# Computed density of states near the Fermi level, lattice parameter a and Fermi velocity for crystals of space group P3m1

We calculated the density of states near the Fermi level, lattice parameter a and Fermi velocity of 9 crystals of space group P3m1 with PW91 in VASP 6.6.1 and list the results below.

```
crystal  DOS within 0.2 eV of the Fermi level (states/eV per atom)  a (Å)  mean Fermi velocity (×10⁵ m/s)
AgRhRu2                                                      1.130   2.75                             3.5
VWN2                                                         0.829   3.03                             2.0
Co2AgRh                                                      0.817   2.68                             3.7
VSnPbC                                                       0.805   3.51                             2.4
TiTaSi                                                       0.700   3.03                             3.4
TiSnPbC                                                      0.636   3.52                             2.6
TaNbSi                                                       0.491   3.37                             5.3
TaNbCN                                                       0.412   3.04                             4.4
SiSnPbC                                                      0.309   3.49                             7.8
```

Crystals with a higher density of states near the Fermi level tend to have a lower Fermi velocity. The trend does not hold for AgRhRu2 relative to VSnPbC. The density of states near the Fermi level is higher for AgRhRu2 (1.130 states/eV per atom) than for VSnPbC (0.805 states/eV per atom), while the Fermi velocity is higher for AgRhRu2 (3.5 ×10⁵ m/s) than for VSnPbC (2.4 ×10⁵ m/s). A mean density of states near the Fermi level of 0.500 states/eV per atom is found for the 3 crystals that contain silicon, compared with 0.771 states/eV per atom for all others.